### Results: effective electron mass, transverse speed of sound and shear modulus for crystals that contain sulfur

For 11 crystals that contain sulfur I calculated the effective electron mass, transverse speed of sound and shear modulus with PBEsol, using VASP. The results are in the table.

```
crystal       structure  electron mass (mₑ)  transverse speed of sound (km/s)  shear modulus (GPa)
ZnCd3Te2SeS          Cm               0.063                               1.7                   17
AlCd2AgS4         I-42m               0.165                               2.1                   19
Ga2Se2S              Cm               0.144                               2.1                   21
MgZnCd2S4           R3m               0.163                               2.2                   20
Zn4TeSe2S         P-42m               0.105                               2.3                   28
Ba2SrSO6          Fm-3m               0.493                               3.3                   64
KYSO               P2/m               0.489                               3.3                   38
Zn3Al3AsP2S3         Cm               0.190                               3.4                   39
ZnAlPS              R3m               0.201                               3.5                   40
ZnBeS2              R3m               0.399                               3.6                   45
FeSeS            Pmn2_1               1.372                               4.3                  117
```

Of all entries, FeSeS comes out with the largest effective electron mass (1.372 mₑ). The smallest effective electron mass is that of ZnCd3Te2SeS, at 0.063 mₑ. As a rule in this table, a larger effective electron mass goes together with a higher shear modulus. AlCd2AgS4 and Zn4TeSe2S go against this. AlCd2AgS4 has the larger effective electron mass of the two, 0.165 mₑ compared with 0.105 mₑ, but its shear modulus, 19 GPa, is lower than the 28 GPa of Zn4TeSe2S. KYSO and ZnAlPS also go against the trend: KYSO has the larger effective electron mass (0.489 mₑ against 0.201 mₑ), yet its shear modulus is lower, 38 GPa against 40 GPa for ZnAlPS. I split the table: the 6 crystals that contain zinc average 0.187 mₑ in effective electron mass, the remaining ones 0.533 mₑ.